### Computed band gap, ionisation energy and electron affinity for films that contain oxygen

All entries are calculated values: the band gap, ionisation energy and electron affinity of 11 films that contain oxygen, computed with PBEsol+D3 using GPAW. The calculations were performed on structures relaxed beforehand with PBEsol.

```json
[
  {"crystal": "ZnO(10-10)", "crystal structure": "–", "film": "8 Å, O at the surface", "band gap (eV)": 0.985, "ionisation energy (eV)": 5.860, "electron affinity (eV)": 4.875},
  {"crystal": "Na2ZnGeO4(010)", "crystal structure": "C222_1", "film": "7.7 Å", "band gap (eV)": 2.400, "ionisation energy (eV)": 4.912, "electron affinity (eV)": 2.512},
  {"crystal": "BeO(11-20)", "crystal structure": "wurtzite", "film": "6.7 Å", "band gap (eV)": 6.487, "ionisation energy (eV)": 7.001, "electron affinity (eV)": 0.514},
  {"crystal": "SiO2(0001)", "crystal structure": "P3_221", "film": "5.4 Å", "band gap (eV)": 3.543, "ionisation energy (eV)": 8.257, "electron affinity (eV)": 4.714},
  {"crystal": "SiGeO4(001)", "crystal structure": "P2_1", "film": "21.1 Å", "band gap (eV)": 2.929, "ionisation energy (eV)": 7.816, "electron affinity (eV)": 4.888},
  {"crystal": "Bi2SeO2(101)", "crystal structure": "I4/mmm", "film": "3.7 Å", "band gap (eV)": 1.597, "ionisation energy (eV)": 4.883, "electron affinity (eV)": 3.286},
  {"crystal": "Ga2O3(100)", "crystal structure": "C2/m", "film": "6.0 Å", "band gap (eV)": 2.234, "ionisation energy (eV)": 7.105, "electron affinity (eV)": 4.871},
  {"crystal": "SnO2(100)", "crystal structure": "P4_2/mnm", "film": "11.9 Å", "band gap (eV)": 1.305, "ionisation energy (eV)": 7.869, "electron affinity (eV)": 6.564},
  {"crystal": "SnSiO4(010)", "crystal structure": "P2_1/c", "film": "9.1 Å", "band gap (eV)": 1.821, "ionisation energy (eV)": 7.642, "electron affinity (eV)": 5.820},
  {"crystal": "Cu4SeO(110)", "crystal structure": "P-43m", "film": "6.6 Å", "band gap (eV)": 0.553, "ionisation energy (eV)": 4.903, "electron affinity (eV)": 4.350},
  {"crystal": "AlInO3(10-10)", "crystal structure": "P6_3/mmc", "film": "11.3 Å", "band gap (eV)": 1.296, "ionisation energy (eV)": 5.706, "electron affinity (eV)": 4.410}
]
```

Ionisation energy and electron affinity are positively correlated in this set: crystals whose ionisation energy is higher mostly have a larger electron affinity. The trend does not hold for BeO(11-20) and Cu4SeO(110). Although the ionisation energy of BeO(11-20), 7.001 eV, is higher than that of Cu4SeO(110), 4.903 eV, the electron affinity of BeO(11-20) (0.514 eV) is smaller than that of Cu4SeO(110) (4.350 eV). A further deviation concerns SiO2(0001). Its ionisation energy is higher than that of SnSiO4(010) (8.257 eV against 7.642 eV), but its electron affinity is nevertheless smaller, at 4.714 eV compared with 5.820 eV for SnSiO4(010). Among these crystals, SiO2(0001) has the highest ionisation energy (8.257 eV) and Bi2SeO2(101) the lowest ionisation energy (4.883 eV). Averaged over the 3 crystals that contain silicon, the ionisation energy is 7.905 eV. For the remaining crystals the mean is 6.030 eV. BeO(11-20) and Ga2O3(100) have nearly the same ionisation energy (7.001 eV and 7.105 eV) but clearly different electron affinities (0.514 eV and 4.871 eV).